# Table of elastic constant C11, elastic constant C33, Young's modulus and volume per atom, crystals of four elements

This entry records calculated elastic constant C11, elastic constant C33, Young's modulus and volume per atom for 11 crystals of four elements. All values were obtained with PBEsol as implemented in the unnamed plane-wave code.

```
crystal     structure  C11 (GPa)  C33 (GPa)  Young's modulus (GPa)  volume per atom (Å³)
Mn6AlAgC2      P4/mmm     423.89        361                 280.51                  11.1
HfV3CN3          P4mm     535.77        528                 415.89                   9.5
Ti2CoCuSb2        R3m     204.16        209                 148.27                  17.1
AlB2AsP2         P3m1     177.31        279                 132.68                  14.5
Nb3SnPb2O9      P-3m1     246.46        211                 101.62                  13.1
LiIn2TlC2       P-6m2      75.50         55                  42.42                  17.6
Al6GaBAs8        P3m1     127.97        167                 100.25                  21.7
YV2InO8           I-4     251.44        203                 133.05                  11.3
Si8GeSnC10        R3m     444.77        506                 387.44                  11.0
Zn4TeSe2S        P3m1     100.96        122                  72.10                  22.9
AlGaSbP           R3m     124.12        134                  94.99                  24.3
```

- Of the crystals in the table, AlGaSbP has the largest volume per atom (24.3 Å³) and HfV3CN3 the smallest (9.5 Å³).
- In most cases, a crystal with a higher elastic constant C11 has a smaller volume per atom.
- Comparing AlGaSbP with LiIn2TlC2 gives a counterexample. The elastic constant C11 is higher for AlGaSbP (124.12 GPa against 75.50 GPa), while the volume per atom is larger (24.3 Å³ against 17.6 Å³).
- Averaged over the 4 crystals that contain carbon, the volume per atom is 12.3 Å³. For the others the average is 17.8 Å³.